### Point defects in crystals that contain aluminium: calculated defect formation energy, maximum shift of a host atom and outward shift of the neighbours

For 13 point defects in crystals that contain aluminium, the defect formation energy, maximum shift of a host atom and outward shift of the neighbours were computed with PBEsol. The program used was the unnamed code. The table summarises the results.

| crystal | crystal structure | defect | defect formation energy (eV) | max. shift of a host atom (Å) | mean outward shift of neighbours (Å) |
|---|---|---|---|---|---|
| AlN | wurtzite | Al vacancy, +2.4% biaxial strain in the (0001) plane, cell of 47 atoms | 6.49 | 0.255 | 0.23 |
| Hf2AlPt2Sb | I-42d | Sb-on-Al antisite, cell of 24 atoms | 1.81 | 0.073 | 0.07 |
| Al6SbAs5 | P3m1 | As-on-Al antisite (site 4 of 6), cell of 48 atoms | 2.10 | 0.125 | 0.12 |
| ScAlN2 | P4/mmm | Al vacancy, cell of 63 atoms | 5.64 | 0.258 | 0.24 |
| Al3CoRu2 | Cmmm | Ru vacancy, cell of 23 atoms | 1.63 | 0.040 | -0.01 |
| Al6Cu5Rh | Pmmm | Al-on-Cu antisite (next to 8 Al, 5 Cu and 1 Rh), cell of 24 atoms | 1.25 | 0.188 | 0.04 |
| Al8NiCuMo2 | P4/mmm | Cu-on-Mo antisite (next to 8 Al and 2 Cu), cell of 24 atoms | 1.93 | 0.080 | -0.01 |
| ThAl2Au2 | P4/nmm | Au-on-Th antisite, cell of 30 atoms | 3.75 | 0.126 | 0.01 |
| AlGaAg2S4 | I-4 | Ag-on-S antisite, cell of 32 atoms | 3.58 | 0.669 | 0.24 |
| Y3Sc2Al3O12 | Ia-3d | Sc-on-Al antisite, cell of 80 atoms | -0.47 | 0.182 | 0.16 |
| Ta2NbAl12W | Pmmm | W-on-Ta antisite, cell of 32 atoms | 0.90 | 0.028 | -0.01 |
| Al2S3 | R-3c | Al vacancy, cell of 39 atoms | 3.28 | 0.198 | 0.04 |
| Al2In2PN3 | Cm | Al-on-P antisite, cell of 32 atoms | 3.95 | 0.244 | 0.10 |

- Among these crystals, the maximum shift of a host atom is largest for the Ag-on-S antisite in AlGaAg2S4 and smallest for the W-on-Ta antisite in Ta2NbAl12W, with values of 0.669 Å and 0.028 Å respectively.
- Broadly speaking, the maximum shift of a host atom increases with the outward shift of the neighbours in this set, so that a larger outward shift of the neighbours generally means a larger maximum shift of a host atom.
- Not every crystal fits this picture. For the As-on-Al antisite in Al6SbAs5 the outward shift of the neighbours is 0.12 Å, which is larger than the 0.04 Å of the Al vacancy in Al2S3, but for the Al vacancy in Al2S3 the maximum shift of a host atom is 0.198 Å, and that of the As-on-Al antisite in Al6SbAs5, 0.125 Å, is smaller.

All defects in this section are neutral. Their energies are given for atoms exchanged with the pure elements.